Results for crystals that contain vanadium: mean nearest-neighbour distances

We calculated the mean nearest-neighbour distances of 10 crystals that contain vanadium with PBEsol as implemented in GPAW, and the values are collected in the table. Unlike the other columns, the mean atomic mass was derived from the chemical formula rather than from the calculations.

| crystal | mean atomic mass (u) | mean nearest-neighbour distance (Å) |
|---|---|---|
| VW (CsCl type) | 117 | 2.64 |
| VCr3Si4 (R3) | 40 | 2.31 |
| Ta2VSi6 (C222) | 65 | 2.52 |
| Zr2TiVSi8 (P2) | 42 | 2.54 |
| Li3VS4 (P-43m) | 25 | 2.26 |
| V6BiSb3 (R3m) | 88 | 2.66 |
| TiNbV2Si4 (Pmm2) | 44 | 2.56 |
| CsVCl3 (P6_3/mmc) | 58 | 2.66 |
| V2InB2 (Cmmm) | 48 | 2.09 |
| TiVC (P3m1) | 37 | 2.05 |

When the crystals were compared pairwise, the one with the higher mean atomic mass usually also had the larger mean nearest-neighbour distance. For Ta2VSi6 and TiNbV2Si4, the relation was reversed: Ta2VSi6 had the higher mean atomic mass (65 u, compared with 44 u), yet its mean nearest-neighbour distance (2.52 Å) was smaller than that of TiNbV2Si4 (2.56 Å). V2InB2 and VCr3Si4 were also an exception: V2InB2 had the higher mean atomic mass (48 u against 40 u), yet its mean nearest-neighbour distance was smaller than that of VCr3Si4 (2.09 Å against 2.31 Å).